## A table of volume per atom, elastic constant C13 and minimum optical phonon frequency for crystals that contain sulfur

In this example we computed the volume per atom, elastic constant C13 and minimum optical phonon frequency of 9 crystals that contain sulfur. Every calculation used PET-OMat-S and was run in UPET.

```json
[
  {"crystal": "Zn6Te2Se3S", "structure": "P3m1", "volume per atom (Å³)": 25.0, "C13 (GPa)": 28.6, "min. optical phonon at Γ (cm⁻¹)": 27.78},
  {"crystal": "MgHg5S6", "structure": "P3m1", "volume per atom (Å³)": 26.3, "C13 (GPa)": 35.5, "min. optical phonon at Γ (cm⁻¹)": 19.33},
  {"crystal": "Pb7Se3S4", "structure": "R-3m", "volume per atom (Å³)": 28.3, "C13 (GPa)": 37.9, "min. optical phonon at Γ (cm⁻¹)": 20.67},
  {"crystal": "Ba2TaBiS6", "structure": "R-3", "volume per atom (Å³)": 26.7, "C13 (GPa)": 39.6, "min. optical phonon at Γ (cm⁻¹)": -68.04},
  {"crystal": "Sn5TeSe2S2", "structure": "R-3m", "volume per atom (Å³)": 27.5, "C13 (GPa)": 40.0, "min. optical phonon at Γ (cm⁻¹)": -48.64},
  {"crystal": "MgCd2CuS4", "structure": "P3m1", "volume per atom (Å³)": 23.2, "C13 (GPa)": 41.3, "min. optical phonon at Γ (cm⁻¹)": 35.69},
  {"crystal": "Mg4CdSe3S2", "structure": "I-4m2", "volume per atom (Å³)": 25.9, "C13 (GPa)": 41.5, "min. optical phonon at Γ (cm⁻¹)": 43.30},
  {"crystal": "ZrZnCu2S4", "structure": "I-4", "volume per atom (Å³)": 20.2, "C13 (GPa)": 65.8, "min. optical phonon at Γ (cm⁻¹)": 67.70},
  {"crystal": "MgNi4S6", "structure": "R-3", "volume per atom (Å³)": 14.8, "C13 (GPa)": 79.3, "min. optical phonon at Γ (cm⁻¹)": 109.27}
]
```

The highest elastic constant C13 in the table belonged to MgNi4S6, with 79.3 GPa, and the lowest to Zn6Te2Se3S, with 28.6 GPa. As a rule, a higher minimum optical phonon frequency went along with a higher elastic constant C13 in this table. The rule was a tendency, and it had exceptions. The trend did not hold for every pair. Zn6Te2Se3S had the higher minimum optical phonon frequency (27.78 cm⁻¹ against -68.04 cm⁻¹), yet its elastic constant C13 (28.6 GPa) was lower than that of Ba2TaBiS6 (39.6 GPa). The tendency did not hold for Pb7Se3S4 and Sn5TeSe2S2 either. Although Pb7Se3S4 had a higher minimum optical phonon frequency (20.67 cm⁻¹, compared with -48.64 cm⁻¹ for Sn5TeSe2S2), its elastic constant C13 (37.9 GPa) was lower than that of Sn5TeSe2S2 (40.0 GPa). The mean elastic constant C13 was 37.0 GPa for the 4 crystals that contain selenium and 52.3 GPa for all the others.

We listed imaginary frequencies as negative numbers in this table. Wherever one appeared, the structure was not stable in the form we had computed.